Band gap and maximum zone-centre phonon frequency without LO shift for a set of crystals of space group P6_3mc that contain silicon

The table lists the band gap and maximum zone-centre phonon frequency without LO shift of 9 crystals of space group P6_3mc that contain silicon, all calculated with PBEsol in VASP.

```
crystal   band gap (eV)  max. phonon at Γ, no LO shift (cm⁻¹)
Si2SnC3            0.95                                 909.0
SiPbC2             0.78                                 877.0
HfSi2C3            0.89                                 868.5
ZrSi2C3            0.58                                 858.7
WSiC2              0.00                                 781.4
MoSiC2             0.00                                 776.4
NbSiC2             0.00                                 705.5
SiGe3              0.15                                 395.1
MgScPtSi           0.00                                 343.3
```

Where the band gap was larger, the maximum zone-centre phonon frequency without LO shift was usually higher too. SiGe3 and WSiC2 went against this. With a band gap of 0.15 eV, SiGe3 exceeded WSiC2, at 0.00 eV, yet the maximum zone-centre phonon frequency without LO shift of SiGe3 was 395.1 cm⁻¹ and thus lower than the 781.4 cm⁻¹ of WSiC2.